Table of elastic constant C11, elastic constant C13 and Young's modulus for crystals that contain sulfur

The table gives calculated values for 15 crystals that contain sulfur. It shows the elastic constant C11, elastic constant C13 and Young's modulus. We used PBE in VASP for all of them. We cannot tell from these calculations whether every crystal here can be made. Some are only on paper.

```
crystal	structure	C11 (GPa)	C13 (GPa)	Young's modulus (GPa)
V3S2	R32	173	132.23	104.6
Mg4ZnS5	I4/m	139	45.67	122.8
MgZnSeS	R3m	94	33.84	59.2
Zn3Te2S	I-4m2	90	39.38	63.5
CdZnS2	P3m1	87	39.14	60.0
MgCd3S4	P3m1	79	38.03	47.8
MgCd2SeS2	P3m1	79	33.97	46.0
Pb2TeS	R-3m	77	33.60	65.2
Mg3Te2S	I-4m2	65	34.14	37.6
Hg3TeSeS	P3m1	62	27.49	35.5
Cd4Te2SeS	P3m1	60	28.01	37.2
Y2MgS4	P-6m2	60	37.27	23.2
Be2HgTe2S	P3m1	55	33.49	34.8
RbLiSO4	P6_3	53	21.11	46.5
NaInS	P4/mmm	37	-1.43	33.5
```

The Young's modulus and the elastic constant C11 tend to rise together. A crystal with a higher Young's modulus usually has a higher elastic constant C11 too. The trend does not hold for RbLiSO4 and Hg3TeSeS. RbLiSO4 has a Young's modulus of 46.5 GPa and Hg3TeSeS one of 35.5 GPa. Still, the elastic constant C11 of RbLiSO4 is lower: 53 GPa against 62 GPa. In the table, the Young's modulus ranges from 23.2 GPa for Y2MgS4 to 122.8 GPa for Mg4ZnS5. So Mg4ZnS5 has the highest Young's modulus and Y2MgS4 the lowest Young's modulus.